Each of the 14 crystals that contain cadmium below appears with its maximum zone-centre phonon frequency without LO shift, band gap and density of states near the Fermi level, computed with PBEsol in VASP. Band gaps calculated with PBEsol are usually smaller than measured ones.

| crystal | structure | max. phonon at Γ, no LO shift (cm⁻¹) | band gap (eV) | DOS within 0.2 eV of the Fermi level (states/eV per atom) |
|---|---|---|---|---|
| Mg2Cd3Ag3 | P-6m2 | 246 | 0.00 | 0.300 |
| CdPbSeS | P4/mmm | 142 | 0.00 | 0.151 |
| LuCdSn | half-Heusler | 148 | 0.00 | 0.616 |
| Li2CdIr | F-43m | 378 | 0.00 | 0.343 |
| ScCdAg2 | Heusler | 205 | 0.00 | 0.630 |
| CdAg | CsCl type | 139 | 0.00 | 0.250 |
| LaCd | CsCl type | 104 | 0.00 | 1.281 |
| LiCd2Pt | Heusler | 314 | 0.00 | 0.319 |
| CdAgSb | half-Heusler | 133 | 0.00 | 0.314 |
| CdAg | Fd-3m | 141 | 0.00 | 0.251 |
| CdSnP2 | P3m1 | 325 | 0.00 | 0.165 |
| CdSiTeC | R3m | 865 | 0.00 | 0.187 |
| Zn2CdSb2 | P-3m1 | 159 | 0.00 | 0.259 |
| CdAu3 | Fm-3m | 136 | 0.00 | 0.274 |

Among these crystals, the highest maximum zone-centre phonon frequency without LO shift belongs to CdSiTeC, at 865 cm⁻¹, and the lowest to LaCd, at 104 cm⁻¹. Sorting the entries by density of states near the Fermi level gives no recognizable pattern in the maximum zone-centre phonon frequency without LO shift.